**Computed density and band gap of crystals of space group P4/nmm**

The density and band gap given here for 10 crystals of space group P4/nmm were obtained by calculation, using vdW-DF-cx as implemented in SIESTA.

| crystal | density (g/cm³) | band gap (eV) |
|---|---|---|
| Cd2TeSe | 7.1 | 0.0 |
| KLiSe | 2.8 | 2.8 |
| BaO | 6.4 | 3.3 |
| CuGeO2 | 5.4 | 0.0 |
| NbCrN | 8.0 | 0.0 |
| BaHfN2 | 8.1 | 1.1 |
| VN | 6.3 | 0.0 |
| LaFeSi | 6.4 | 0.0 |
| Bi2Se2O | 8.0 | 0.9 |
| CaHfN2 | 6.6 | 1.7 |

Of all crystals in the table, BaHfN2 has the highest density (8.1 g/cm³) and KLiSe the lowest (2.8 g/cm³). The band gap does not follow the density in any clear way here.